Formation energy and band gap on the k-point mesh of crystals that contain fluorine

The table lists the formation energy and band gap on the k-point mesh of 15 crystals that contain fluorine, calculated with PBE+U in VASP 6.6.1. Zero stands for any gap under 0.1 eV.

| crystal | structure | formation energy (eV/atom) | gap on the k-point mesh (eV) |
|---|---|---|---|
| K3MgCo2F9 | P4/mmm | -2.950 | 2.49 |
| Cs4MgNi3F12 | R-3m | -2.842 | 5.38 |
| VAgF6 | P4_2nm | -2.491 | 1.33 |
| Gd3B2O6F3 | C2/c | -3.732 | 5.40 |
| MnTl4AgF9 | Pmc2_1 | -2.144 | 1.08 |
| Ca2Mn2Ni5F18 | P-1 | -2.846 | 4.16 |
| K2NaMn2F7 | I4/mmm | -2.965 | 3.34 |
| KCaCrF6 | P321 | -3.462 | 4.11 |
| Cs2ZrFe3F12 | C2/m | -3.148 | 3.19 |
| RbCoPdF5 | Imma | -2.106 | 0.38 |
| VTlCdF6 | P4_2nm | -2.687 | 2.34 |
| K3MgMn2F9 | P4/mmm | -3.205 | 2.94 |
| Rb3Co2NiF9 | R-3m | -2.638 | 3.09 |
| Ni3AgF7 | Imma | -2.067 | 2.54 |
| Zr3MnO4F6 | Fm-3m | -3.708 | 3.36 |

As a tendency, the band gap on the k-point mesh was smaller for crystals with a higher formation energy. Cs4MgNi3F12 and K3MgMn2F9 did not follow this tendency. Cs4MgNi3F12 had the higher formation energy of the two (-2.842 eV/atom against -3.205 eV/atom), but its band gap on the k-point mesh of 5.38 eV was larger than the 2.94 eV of K3MgMn2F9. The calculated band gap on the k-point mesh was largest for Gd3B2O6F3 (5.40 eV) and smallest for RbCoPdF5 (0.38 eV).